The table lists the density of states near the Fermi level and work function of 9 films that contain ruthenium, calculated with PBEsol in VASP 6.6.1. Structural relaxation had been carried out beforehand with PBE, and those structures were used without change.

| crystal | crystal structure | film | DOS within 0.2 eV of the Fermi level (states/eV per atom) | work function (eV) |
|---|---|---|---|---|
| NiCuIrRu(110) | Pmm2 | 8.7 Å | 1.17 | 5.230 |
| LiGa2Ru(110) | Heusler | 8.6 Å | 0.39 | 4.334 |
| Al4CuRu(11-20) | R-3m | 6.2 Å | 0.65 | 4.406 |
| RuMo(110) | CsCl type | 6.6 Å | 1.57 | 4.741 |
| RhRu(001) | C2/m | 18.5 Å | 1.33 | 4.713 |
| TaAlNiRu(110) | P4mm | 8.6 Å | 0.76 | 4.515 |
| TiAlRu2(110) | – | 9 Å, Al at the surface | 0.60 | 4.684 |
| NiIrRu2Ge2(001) | P-4m2 | 12.5 Å | 1.50 | 4.663 |
| RuO2(001) | rutile | 7.8 Å | 0.51 | 4.498 |

When the crystals were compared pairwise, the one with the larger work function usually also had the higher density of states near the Fermi level. For NiCuIrRu(110) and NiIrRu2Ge2(001), the relation was reversed: NiCuIrRu(110) had the larger work function (5.230 eV, compared with 4.663 eV), yet its density of states near the Fermi level (1.17 states/eV per atom) was lower than that of NiIrRu2Ge2(001) (1.50 states/eV per atom). A further exception was found for TiAlRu2(110) and TaAlNiRu(110). Although the work function of TiAlRu2(110) was larger (4.684 eV vs. 4.515 eV), its density of states near the Fermi level of 0.60 states/eV per atom was lower than the 0.76 states/eV per atom of TaAlNiRu(110). The density of states near the Fermi level ranged from 0.39 states/eV per atom for LiGa2Ru(110) to 1.57 states/eV per atom for RuMo(110). For TiAlRu2(110) and NiIrRu2Ge2(001), the work function was almost equal, 4.684 eV versus 4.663 eV, while the density of states near the Fermi level was 0.60 states/eV per atom for TiAlRu2(110) and 1.50 states/eV per atom for NiIrRu2Ge2(001).